### Computed maximum gap near the Fermi level and defect formation energy, sulfur vacancies in crystals that contain sulfur

Below are 10 sulfur vacancies in crystals that contain sulfur with their maximum gap near the Fermi level and defect formation energy, all calculated with rVV10 using VASP 6.6.1.

| crystal | crystal structure | defect | max. gap near the Fermi level (eV) | defect formation energy (eV) |
|---|---|---|---|---|
| MnSbS3 | R-3 | S vacancy, cell of 29 atoms | 0.211 | 0.99 |
| NiPS3 | C2/m | S vacancy (site 2 of 2), cell of 29 atoms | 0.281 | 1.23 |
| P2S7 | P-1 | S vacancy (site 1 of 7), cell of 35 atoms | 1.301 | 1.24 |
| GeS2 | Ibam | S vacancy, −2.4% biaxial strain in the (001) plane, cell of 35 atoms | 0.988 | 1.25 |
| Ge4TeSeS2 | Pm | S vacancy (site 1 of 2), cell of 31 atoms | 0.376 | 2.42 |
| WMoSe2S2 | P3m1 | S vacancy (next to 3 W), −1.5% biaxial strain in the (0001) plane, cell of 23 atoms | 0.670 | 2.86 |
| WMoS4 | P-3m1 | S vacancy (site 3 of 4), cell of 35 atoms | 0.232 | 2.99 |
| W2MoS6 | Cm | S vacancy (site 5 of 6), cell of 35 atoms | 0.491 | 3.07 |
| MoTeS | Cm | S vacancy (site 3 of 3), cell of 26 atoms | 0.413 | 3.34 |
| ZrHf3S8 | P-3m1 | S vacancy (site 3 of 4), cell of 35 atoms | 0.852 | 4.10 |

Here the defect formation energy does not follow the maximum gap near the Fermi level in any clear pattern. The S vacancy in P2S7 has the largest maximum gap near the Fermi level in the table, 1.301 eV. The S vacancy in MnSbS3 has the smallest maximum gap near the Fermi level, 0.211 eV. All defects are neutral. Their energies refer to atoms exchanged with the pure elements.